### Change in volume per atom, substitution energy and distance to the site's neighbours of bismuth-doped crystals

The change in volume per atom, substitution energy and distance to the site's neighbours of 17 bismuth-doped crystals were calculated with r2SCAN+D3(BJ) in the unnamed plane-wave code, and the results are collected in the following table.

```
crystal     crystal structure                      defect  change in volume (%)  substitution energy (eV)  mean distance to neighbours (Å)
Zr2TeSe2S                P3m1  Bi-doped, cell of 48 atoms                  −0.6                      1.43                            3.222
SbTe                    P-3m1  Bi-doped, cell of 48 atoms                   0.4                     −0.32                            3.135
NbSe2                P6_3/mmc  Bi-doped, cell of 54 atoms                   0.0                      1.87                            3.094
ZrSnSe2S2                P2/m  Bi-doped, cell of 24 atoms                   0.8                      1.62                            3.066
Hf2TeSeS2                P3m1  Bi-doped, cell of 24 atoms                  −0.4                      1.56                            3.053
HfSe2               CdI2 type  Bi-doped, cell of 27 atoms                   0.9                      3.18                            2.991
NbMoS4                     Cm  Bi-doped, cell of 36 atoms                   1.5                      2.05                            2.990
Zr3TiTe7Se               P3m1  Bi-doped, cell of 36 atoms                  −0.8                      1.66                            2.986
ZrMo3Te8                   Pm  Bi-doped, cell of 24 atoms                   0.5                      0.61                            2.928
MgSe                rock salt  Bi-doped, cell of 54 atoms                   1.5                      4.31                            2.861
WSeS                    P-6m2  Bi-doped, cell of 24 atoms                   2.4                      2.64                            2.859
GaInTeSe                  R3m  Bi-doped, cell of 28 atoms                  −0.5                      1.46                            2.688
MoS2                      R3m  Bi-doped, cell of 36 atoms                   3.8                      5.99                            2.664
WMoSeS3                  P3m1  Bi-doped, cell of 24 atoms                   5.5                      6.00                            2.624
TiTaCN                    R3m  Bi-doped, cell of 52 atoms                   2.6                      9.00                            2.318
SiB3                     Imma  Bi-doped, cell of 64 atoms                   2.2                      2.86                            2.200
SrZrO3                   Pnma  Bi-doped, cell of 40 atoms                   1.4                      8.72                            2.199
```

- The substitution energy and the distance to the site's neighbours tend to move in opposite directions: where the substitution energy is higher, the distance to the site's neighbours is usually smaller.
- A case that runs against it is Bi-doped NbSe2, whose substitution energy of 1.87 eV exceeds the 0.61 eV of Bi-doped ZrMo3Te8, while its distance to the site's neighbours of 3.094 Å is larger than the value for Bi-doped ZrMo3Te8, 2.928 Å.
- We find another departure from the pattern in Bi-doped HfSe2 and Bi-doped GaInTeSe. With 3.18 eV, the substitution energy of Bi-doped HfSe2 is higher than the 1.46 eV of Bi-doped GaInTeSe, and yet the distance to the site's neighbours of Bi-doped HfSe2, 2.991 Å, is larger than that of Bi-doped GaInTeSe, 2.688 Å.
- The 10 crystals that contain selenium have a mean distance to the site's neighbours of 2.944 Å, while the others average 2.633 Å.